The maximum zone-centre phonon frequency without LO shift, shear modulus and bulk modulus given below for 18 crystals of space group Pnnm were obtained from PET-OMat-S calculations performed with UPET 0.3.1. The mean atomic mass requires no calculation, being determined by the composition of each crystal.

<table>
<tr><th>crystal</th><th>mean atomic mass (u)</th><th>max. phonon at Γ, no LO shift (cm⁻¹)</th><th>shear modulus (GPa)</th><th>bulk modulus (GPa)</th></tr>
<tr><td>MoP2O8</td><td>26</td><td>1223.5</td><td>36.7</td><td>91.5</td></tr>
<tr><td>WP2O8</td><td>34</td><td>1273.3</td><td>42.1</td><td>101.1</td></tr>
<tr><td>FeHSe2</td><td>54</td><td>961.6</td><td>68.9</td><td>108.6</td></tr>
<tr><td>NiCuGe2</td><td>67</td><td>298.7</td><td>27.8</td><td>119.0</td></tr>
<tr><td>CoCuGe2</td><td>67</td><td>305.8</td><td>39.6</td><td>125.8</td></tr>
<tr><td>Rh2B</td><td>72</td><td>599.0</td><td>63.2</td><td>224.4</td></tr>
<tr><td>Ag2B</td><td>76</td><td>496.2</td><td>16.0</td><td>99.3</td></tr>
<tr><td>WMoN2</td><td>77</td><td>608.4</td><td>222.7</td><td>349.8</td></tr>
<tr><td>CrGeTe2</td><td>95</td><td>181.5</td><td>19.9</td><td>46.8</td></tr>
<tr><td>NiAg3</td><td>96</td><td>201.8</td><td>33.2</td><td>106.9</td></tr>
<tr><td>CuPtGe2</td><td>101</td><td>259.0</td><td>33.5</td><td>124.6</td></tr>
<tr><td>PtAs2</td><td>115</td><td>267.0</td><td>59.6</td><td>132.8</td></tr>
<tr><td>CuPtSn2</td><td>124</td><td>234.1</td><td>34.5</td><td>107.5</td></tr>
<tr><td>CuAuSn2</td><td>124</td><td>203.8</td><td>34.4</td><td>75.0</td></tr>
<tr><td>Ag3Pt</td><td>130</td><td>177.7</td><td>35.8</td><td>119.1</td></tr>
<tr><td>Pt2B</td><td>134</td><td>595.1</td><td>51.8</td><td>225.7</td></tr>
<tr><td>IrTe2</td><td>149</td><td>190.7</td><td>33.5</td><td>97.4</td></tr>
<tr><td>NiPb2</td><td>158</td><td>207.0</td><td>18.2</td><td>49.4</td></tr>
</table>

There is a broad tendency for the shear modulus to increase with the bulk modulus: entries with a higher bulk modulus mostly show a higher shear modulus. A comparison of NiCuGe2 and MoP2O8 runs against this tendency. NiCuGe2 has the higher bulk modulus of the two (119.0 GPa against 91.5 GPa), while its shear modulus (27.8 GPa) is lower than that of MoP2O8 (36.7 GPa). The mean bulk modulus is 183.1 GPa for the 3 crystals that contain boron and 117.0 GPa for those that do not. Across the table, the bulk modulus is highest for WMoN2 (349.8 GPa) and lowest for CrGeTe2 (46.8 GPa).